Crystals of space group C2/m: volume per atom, density of states near the Fermi level and density

All values in the table are calculated results: the volume per atom, density of states near the Fermi level and density of 7 crystals of space group C2/m, obtained with BEEF-vdW in VASP 6.6.1.

```
crystal  volume per atom (Å³)  DOS within 0.2 eV of the Fermi level (states/eV per atom)  density (g/cm³)
Al4NiCu                14.123                                                       0.41             4.51
VP2                    13.677                                                       0.16             4.57
Al4CoCu                13.789                                                       0.33             4.62
Al4CuRh                14.493                                                       0.30             5.24
Al4CuRu                14.257                                                       0.23             5.29
MoP2                   14.734                                                       0.25             5.93
WP2                    14.835                                                       0.31             9.17
```

Most of the time, the crystals whose volume per atom is larger are also the ones whose density is higher. Al4NiCu and VP2 depart from this pattern. The volume per atom is larger for Al4NiCu (14.123 Å³) than for VP2 (13.677 Å³), yet the density of Al4NiCu, at 4.51 g/cm³, is lower than the 4.57 g/cm³ found for VP2.

The mean atomic mass in u divided by the volume per atom in Å³, times 1.6605, gives the density in g/cm³. The 3 crystals that contain phosphorus have a mean density of 6.56 g/cm³, compared with 4.92 g/cm³ for the others. The highest density we found belongs to WP2, at 9.17 g/cm³. The lowest belongs to Al4NiCu, at 4.51 g/cm³.